# Calculated net spin moment per atom and degree of spin polarisation near the Fermi level for crystals of three elements

Calculated net spin moment per atom and degree of spin polarisation near the Fermi level for 9 crystals of three elements (PBEsol, VASP). The mean atomic mass is not a calculated result but follows from the formula.

| crystal | structure | net moment per atom (μB) | degree of spin polarisation (%) | mean atomic mass (u) |
|---|---|---|---|---|
| Al3CoIr4 | P3m1 | 0.119 | 6.0 | 113.59 |
| CrWN2 | P-6m2 | 0.092 | 12.0 | 65.96 |
| FeNi3B4 | Amm2 | 0.107 | 13.8 | 34.40 |
| CrRu3Si4 | R3 | 0.176 | 14.5 | 58.44 |
| Fe2CoNi | I4/mmm | 1.765 | 29.1 | 57.33 |
| Co2ReGe | Heusler | 0.693 | 45.7 | 94.18 |
| Cr3SiP | P-42_1m | 0.163 | 46.3 | 43.01 |
| TbInAu2 | Heusler | 1.484 | 79.5 | 166.92 |
| VFe2Si | Heusler | 0.195 | 79.7 | 47.68 |

Fe2CoNi has the largest net spin moment per atom, at 1.765 μB. CrWN2 has the smallest, at 0.092 μB. On the whole, crystals with a larger net spin moment per atom also have a higher degree of spin polarisation near the Fermi level, though not without exception.

The trend fails for Fe2CoNi and VFe2Si. Although the net spin moment per atom of Fe2CoNi is larger (1.765 μB, against 0.195 μB), its degree of spin polarisation near the Fermi level is lower, at 29.1 % against 79.7 %. For the 3 entries that contain chromium, the mean net spin moment per atom comes to 0.144 μB, against 0.727 μB for the others.